Bulk modulus, density, elastic constant C13 and shear modulus of crystals of three elements

In the table that follows, each of 9 crystals of three elements is listed with its bulk modulus, density, elastic constant C13 and shear modulus, as calculated in SevenNet with SevenNet-l3i5.

| crystal | structure | bulk modulus (GPa) | density (g/cm³) | C13 (GPa) | shear modulus (GPa) |
|---|---|---|---|---|---|
| FeCo3Si4 | R3 | 205 | 6.561 | 144 | 76.0 |
| Al3CuAg | P3m1 | 85 | 5.014 | 66 | 16.4 |
| Al10WMo | P312 | 130 | 4.915 | 101 | 34.1 |
| Ta2NbC3 | P3 | 248 | 11.227 | 214 | 77.2 |
| GaRu6Sn | P-6m2 | 244 | 11.121 | 214 | 15.6 |
| Zr5AuSn3 | P6_3/mcm | 104 | 8.404 | 67 | 42.4 |
| ScInO3 | R32 | 163 | 5.465 | 112 | 64.4 |
| Cs2CdCl4 | I4/mmm | 16 | 3.478 | 10 | 4.3 |
| NbGaC2 | P6_3mc | 211 | 5.886 | 169 | 56.1 |

If we order the crystals by elastic constant C13, the bulk modulus mostly increases along the list, so a higher elastic constant C13 tends to come with a higher bulk modulus.